## The lattice parameter a, effective hole mass, band gap and density of crystals of space group R3m

For 9 crystals of space group R3m, the following table gives the lattice parameter a, effective hole mass, band gap and density as calculated with PBE+D3(BJ) in SIESTA 5.4.2.

```json
[
  {"crystal": "Mg4CdS5", "a (Å)": 4.0426, "hole mass (mₑ)": 0.63, "band gap (eV)": 2.44, "density (g/cm³)": 2.63},
  {"crystal": "Al2AsP", "a (Å)": 3.9489, "hole mass (mₑ)": 0.28, "band gap (eV)": 1.38, "density (g/cm³)": 3.05},
  {"crystal": "GaAlP2", "a (Å)": 3.8733, "hole mass (mₑ)": 0.26, "band gap (eV)": 1.57, "density (g/cm³)": 3.21},
  {"crystal": "Mg4CdSe5", "a (Å)": 4.2478, "hole mass (mₑ)": 0.49, "band gap (eV)": 1.82, "density (g/cm³)": 3.71},
  {"crystal": "Ga2SeS", "a (Å)": 3.7111, "hole mass (mₑ)": 0.29, "band gap (eV)": 1.09, "density (g/cm³)": 4.46},
  {"crystal": "AlGa4As5", "a (Å)": 4.0469, "hole mass (mₑ)": 0.09, "band gap (eV)": 0.58, "density (g/cm³)": 4.83},
  {"crystal": "CuAgIBr", "a (Å)": 4.3288, "hole mass (mₑ)": 0.55, "band gap (eV)": 1.04, "density (g/cm³)": 5.40},
  {"crystal": "In2BrN", "a (Å)": 3.6344, "hole mass (mₑ)": 1.05, "band gap (eV)": 0.60, "density (g/cm³)": 5.63},
  {"crystal": "LuTlPI", "a (Å)": 4.0567, "hole mass (mₑ)": 0.46, "band gap (eV)": 1.59, "density (g/cm³)": 7.39}
]
```

Of all the crystals in the table, In2BrN has the largest effective hole mass at 1.05 mₑ, while AlGa4As5 has the smallest effective hole mass at 0.09 mₑ. In this table, the effective hole mass and the band gap show no clear relation to each other.